### Computed lattice parameter c, Drude plasma energy and lattice parameter b for crystals of space group Immm that contain sulfur

We calculate lattice parameter c, Drude plasma energy and lattice parameter b for 6 crystals of space group Immm that contain sulfur with PBEsol, running VASP 6.6.1, and list the results below. The mean atomic mass is not a calculated result. It follows directly from the formula.

| crystal | c (Å) | Drude plasma energy (eV) | b (Å) | mean atomic mass (u) |
|---|---|---|---|---|
| La2ScS3 | 11.938 | 5.42 | 5.66 | 69.8 |
| Y3Se2S | 12.031 | 5.29 | 5.60 | 76.1 |
| Y3SeS2 | 11.778 | 5.84 | 5.54 | 68.3 |
| LaSc2S3 | 11.470 | 5.40 | 5.47 | 54.2 |
| Sc2MnS3 | 10.893 | 4.69 | 5.12 | 40.2 |
| ScMn2S3 | 10.718 | 3.87 | 5.09 | 41.8 |

The Drude plasma energy is highest for Y3SeS2 (5.84 eV) and lowest for ScMn2S3 (3.87 eV). The table shows the Drude plasma energy mostly following the lattice parameter b: larger lattice parameter b, higher Drude plasma energy. Compare La2ScS3 with Y3SeS2: the lattice parameter b of La2ScS3 is larger (5.66 Å against 5.54 Å), and still its Drude plasma energy is lower, at 5.42 eV against 5.84 eV.